The following table gives volume per atom and lattice parameter b for 14 crystals of space group Pm, as calculated by CP2K 2026.2 at the PBE+D3 level.

| crystal | volume per atom (Å³) | b (Å) |
|---|---|---|
| CuAg5Sn2 | 18.122 | 4.763 |
| AlIn5Sb4As2 | 32.506 | 4.515 |
| In4Sb2AsP | 31.587 | 4.471 |
| AlGa2InBi2As2 | 29.271 | 4.355 |
| AlInSbAs | 29.285 | 4.352 |
| Al3Ga3Sb4As2 | 27.649 | 4.282 |
| Al2Ga2Sb3P | 27.291 | 4.246 |
| Bi4Sb4Te3Se3S6 | 28.140 | 4.118 |
| Al3GaSbAs2P | 24.059 | 4.082 |
| Al2GaInP4 | 21.876 | 3.939 |
| Si3Ge8C | 20.570 | 3.862 |
| Sn2Se3S | 25.899 | 3.855 |
| AlIn7AsN7 | 16.555 | 3.541 |
| Ga3AlN4 | 11.399 | 3.186 |

The largest value of lattice parameter b belongs to CuAg5Sn2 (4.763 Å), the smallest to Ga3AlN4 (3.186 Å). Lattice parameter b and volume per atom tend to rise together across the table.

CuAg5Sn2 and Bi4Sb4Te3Se3S6 do not follow this tendency. The lattice parameter b of CuAg5Sn2 is larger (4.763 Å vs. 4.118 Å), yet its volume per atom is smaller than that of Bi4Sb4Te3Se3S6 (18.122 Å³ vs. 28.140 Å³). For the 7 entries that contain antimony, the mean lattice parameter b is 4.295 Å. It is 3.929 Å for all other entries.

These calculations do not show whether all of these crystals can be made. Some exist only on paper.